For 6 crystals of space group P6_3/mmc, the elastic constant C44, elastic constant C13 and minimum optical phonon frequency listed here were obtained from calculations with PBEsol, carried out in CP2K.

| crystal | C44 (GPa) | C13 (GPa) | min. optical phonon at Γ (cm⁻¹) |
|---|---|---|---|
| Ta2PC | 221.37 | 194.8 | 92 |
| Hf2SN2 | 90.26 | 105.0 | 57 |
| AlInS3 | 43.76 | 47.5 | -36 |
| AlInSe3 | 31.46 | 36.1 | -86 |
| AlInTe3 | 18.29 | 26.5 | -85 |
| SiSn | 29.40 | 24.9 | 38 |

At the upper end of the range in minimum optical phonon frequency stands Ta2PC, with 92 cm⁻¹. At the lower end stands AlInSe3, with -86 cm⁻¹. The elastic constant C44 generally increases with the minimum optical phonon frequency. Where the minimum optical phonon frequency is higher, the elastic constant C44 is for the most part higher too.

Compare AlInTe3 and AlInSe3: the minimum optical phonon frequency is higher for AlInTe3 (-85 cm⁻¹ against -86 cm⁻¹), whereas the elastic constant C44 of AlInTe3 is lower (18.29 GPa against 31.46 GPa). This does not follow the tendency. Replacing one element by the next heavier member of its group does not alter the minimum optical phonon frequency in a consistent direction, as AlInS3 -36 cm⁻¹, AlInSe3 -86 cm⁻¹, AlInTe3 -85 cm⁻¹ shows. Taking separately the 3 crystals that contain indium, one obtains a mean minimum optical phonon frequency of -69 cm⁻¹. The remaining crystals give 62 cm⁻¹. Where a phonon frequency in the table carries a negative sign, the frequency is in fact imaginary. The structure is then unstable in the form considered.